The table lists minimum direct gap and refractive index for 9 crystals that contain bromine. All values were calculated with PBE+D3(BJ) in Quantum ESPRESSO 7.5.

| crystal | minimum direct gap (eV) | long-wavelength refractive index |
|---|---|---|
| LiInBr4 (Cmmm) | 1.479 | 2.11 |
| SbSBr (Pnma) | 1.808 | 2.96 |
| BiSBr (Pnma) | 1.957 | 2.96 |
| KAgBr2 (P-3m1) | 2.404 | 1.93 |
| CdBr2 (R-3m) | 2.937 | 2.04 |
| SrHBr (P4/nmm) | 3.682 | 2.00 |
| CsBr (rock salt) | 4.399 | 1.61 |
| CaBr2 (rutile) | 4.436 | 1.78 |
| CaBr2 (Pnnm) | 4.541 | 1.81 |

The minimum direct gap of CaBr2 (Pnnm) is 4.541 eV, the largest here. The minimum direct gap of LiInBr4 is 1.479 eV, the smallest here. Refractive index and minimum direct gap tend to move in opposite directions. Where the refractive index is higher, the minimum direct gap is mostly smaller. An example that breaks the trend is CaBr2 (Pnnm), whose refractive index of 1.81 is higher than the 1.61 of CsBr, but whose minimum direct gap of 4.541 eV is larger than the 4.399 eV of CsBr.